10 crystals that contain nitrogen. Columns: volume per atom and density. Values calculated with PET-OMAD-S, run in UPET.

| crystal | structure | volume per atom (Å³) | density (g/cm³) |
|---|---|---|---|
| ScAl2BN4 | P3m1 | 10.3 | 3.356 |
| AlGaPN | Pmm2 | 15.1 | 3.904 |
| Mg2HgC3N6 | C2/m | 11.7 | 4.353 |
| B3Sb2N | P3m1 | 14.1 | 5.701 |
| Ga3AsN2 | I-4m2 | 14.5 | 5.942 |
| Y3ScIn2N6 | Pmmm | 13.3 | 6.506 |
| ZrHf2Si3N8 | P1 | 11.6 | 6.593 |
| NbAlWN3 | P-6 | 10.6 | 9.010 |
| HfGeN2 | P4/mmm | 11.5 | 10.116 |
| Ta3Nb3C4N2 | Pm | 11.7 | 10.575 |

Volume per atom versus density: no discernible pattern. For reference, density in g/cm³ equals 1.6605 times the mean atomic mass in u, divided by the volume per atom in Å³. Caveat: some of these crystals exist only on paper, and calculations of this kind do not show which of them can be made.